The gap between filled and empty levels and substitution energy of titanium-doped crystals

The table below lists the gap between filled and empty levels and substitution energy of 8 titanium-doped crystals. All values were calculated with r2SCAN in the unnamed code.

```
crystal     crystal structure                      defect  gap between filled and empty levels (eV)  substitution energy (eV)
GaInAg2Te4                I-4  Ti-doped, cell of 40 atoms                                      0.50                     −0.33
HfTe2                   Fd-3m  Ti-doped, cell of 48 atoms                                      0.00                      0.60
Al4Bi2O9                 Pbam  Ti-doped, cell of 30 atoms                                      1.03                     −3.00
LaAlO3                   R-3c  Ti-doped, cell of 40 atoms                                      0.78                      0.92
Sc6TeO12                  R-3  Ti-doped, cell of 38 atoms                                      0.63                      2.08
Na3VO4                  I-42m  Ti-doped, cell of 32 atoms                                      0.19                      1.73
MgSe              zinc blende  Ti-doped, cell of 54 atoms                                      0.89                      1.39
GaCuSe2                 I-42d  Ti-doped, cell of 32 atoms                                      0.38                     −0.73
```

In this table, the gap between filled and empty levels and the substitution energy show no clear relation to each other. Defect energies in this workflow are for neutral defects, where atoms are exchanged with the pure elements.